## Crystals that contain carbon and their formation energy, density, shear modulus and bulk modulus

Below you will find 7 crystals that contain carbon. Their formation energy, density, shear modulus and bulk modulus were computed with MACE-MPA-0 in MACE 0.3.16.

| crystal | structure | formation energy (eV/atom) | density (g/cm³) | shear modulus (GPa) | bulk modulus (GPa) |
|---|---|---|---|---|---|
| GePb2C | Pmn2_1 | 0.894 | 8.5 | 18 | 48 |
| Si8Ge3C5 | I-4m2 | 0.224 | 3.7 | 53 | 133 |
| Si5SnC6 | Pm | -0.042 | 4.0 | 132 | 191 |
| VW4C5 | P-6m2 | -0.152 | 13.9 | 236 | 460 |
| ZrTaAlC | P3m1 | -0.611 | 8.2 | 91 | 152 |
| Ta6CN2 | P312 | -0.787 | 15.1 | 110 | 295 |
| TiNbCN | I-4m2 | -1.100 | 6.6 | 178 | 295 |

VW4C5 comes out on top in shear modulus, at 236 GPa, while GePb2C sits at the bottom with 18 GPa. Crystals with a higher shear modulus tend to have a higher bulk modulus as well, though not in every case. Compare Si5SnC6 with Ta6CN2: Si5SnC6 has a higher shear modulus (132 GPa versus 110 GPa), and still its bulk modulus of 191 GPa is lower than the 295 GPa of Ta6CN2.